Each row is one of 17 films with (110) faces. The columns give the maximum atomic spin moment and density of states near the Fermi level. These are calculated values (PBE, VASP 6.6.1).

| crystal | crystal structure | film | max. spin moment of an atom (μB) | DOS within 0.2 eV of the Fermi level (states/eV per atom) |
|---|---|---|---|---|
| CoSi(110) | CsCl type | 7.9 Å | 0.4 | 0.661 |
| Ni2CuIr(110) | Pmmm | 6.4 Å | 0.6 | 1.579 |
| NiAu(110) | P4/mmm | 4.2 Å | 0.6 | 1.620 |
| Ni(110) | fcc | 3.7 Å | 0.8 | 1.793 |
| CoNi3B2(110) | Fmm2 | 7.3 Å | 1.1 | 0.900 |
| Co(110) | fcc | 3.7 Å | 1.9 | 1.541 |
| Co2CuAg(110) | P4mm | 5.7 Å | 1.9 | 0.759 |
| FeCoNi2B2(110) | Fmm2 | 7.3 Å | 2.7 | 0.864 |
| FeCu3(110) | P4/mmm | 7.2 Å | 2.9 | 0.620 |
| FeCo2Ni2(110) | I4/mmm | 3.5 Å | 2.9 | 1.544 |
| Fe3Ni2(110) | I4/mmm | 5.3 Å | 3.0 | 1.060 |
| FePd(110) | P4/mmm | 7.7 Å | 3.1 | 0.978 |
| AlFeRh2(110) | – | 8 Å, Fe at the surface | 3.2 | 0.670 |
| MnAlInCu(110) | P4mm | 8.4 Å | 3.4 | 0.519 |
| CrAu4(110) | I4/m | 4.6 Å | 3.6 | 0.534 |
| MnNiSb(110) | half-Heusler | 8.4 Å | 3.8 | 0.335 |
| MnCrTe2(110) | P4/mmm | 5.7 Å | 4.2 | 0.610 |

Compare the density of states near the Fermi level and maximum atomic spin moment columns. Mostly, where the density of states near the Fermi level is higher, the maximum atomic spin moment is smaller. The trend is not strict. For FeCo2Ni2(110) the density of states near the Fermi level is 1.544 states/eV per atom, for CoSi(110) it is 0.661 states/eV per atom. So FeCo2Ni2(110) has the higher density of states near the Fermi level. But the maximum atomic spin moment of FeCo2Ni2(110) (2.9 μB) is larger than that of CoSi(110) (0.4 μB). Take the 3 crystals that contain manganese. On average, their density of states near the Fermi level is 0.488 states/eV per atom. The other crystals average 1.080 states/eV per atom.